Crystals that contain oxygen: computed minimum optical phonon frequency, mean nearest-neighbour distance and maximum zone-centre phonon frequency without LO shift

The calculations covered 14 crystals that contain oxygen. They were done in VASP with PBEsol. The table records the minimum optical phonon frequency, mean nearest-neighbour distance and maximum zone-centre phonon frequency without LO shift for each.

| crystal | structure | min. optical phonon at Γ (cm⁻¹) | mean nearest-neighbour distance (Å) | max. phonon at Γ, no LO shift (cm⁻¹) |
|---|---|---|---|---|
| LuYO3 | R32 | 131.85 | 2.2003 | 590.7 |
| Ag2H2SeO | Pm | 44.79 | 1.5657 | 3535.9 |
| ZnCdGeSnO6 | R3 | 109.84 | 1.9756 | 633.6 |
| Zn4SiGeO8 | I-4 | 90.00 | 1.7777 | 882.0 |
| BaTiB2O6 | R-3 | 82.95 | 1.5733 | 1216.7 |
| MgCd2O3 | P3m1 | 38.08 | 2.0890 | 572.3 |
| Li8GeO6 | R-3 | 204.57 | 1.9160 | 652.9 |
| K3Cr2CuO8 | P-3m1 | 55.88 | 1.9113 | 973.3 |
| CO2 | I-42d | 341.81 | 1.3956 | 1089.1 |
| Li2ZrO3 | C2/c | 106.28 | 2.0770 | 722.9 |
| Sr6HfO8 | Fm-3m | 69.06 | 2.3305 | 574.8 |
| TiSeO | half-Heusler | -148.21 | 2.4508 | 268.7 |
| Mg2ZrTiO6 | P4/mmm | -302.72 | 2.1014 | 895.8 |
| SiSn2O4 | spinel | -115.69 | 1.9000 | 780.2 |

We saw a tendency in the table. Where the mean nearest-neighbour distance was larger, the maximum zone-centre phonon frequency without LO shift was mostly lower. The tendency failed for Mg2ZrTiO6 and Li8GeO6. Mg2ZrTiO6 had a larger mean nearest-neighbour distance (2.1014 Å against 1.9160 Å). But its maximum zone-centre phonon frequency without LO shift of 895.8 cm⁻¹ was higher than the 652.9 cm⁻¹ of Li8GeO6. The mean nearest-neighbour distance was almost equal for Ag2H2SeO (1.5657 Å) and BaTiB2O6 (1.5733 Å). The maximum zone-centre phonon frequency without LO shift was not: 3535.9 cm⁻¹ and 1216.7 cm⁻¹. Of all the crystals, TiSeO reached the largest mean nearest-neighbour distance: 2.4508 Å. CO2 had the smallest mean nearest-neighbour distance: 1.3956 Å. A negative phonon frequency in the table was not a real negative value. It stood for an imaginary frequency. Imaginary frequencies indicated that the structure was unstable in this form.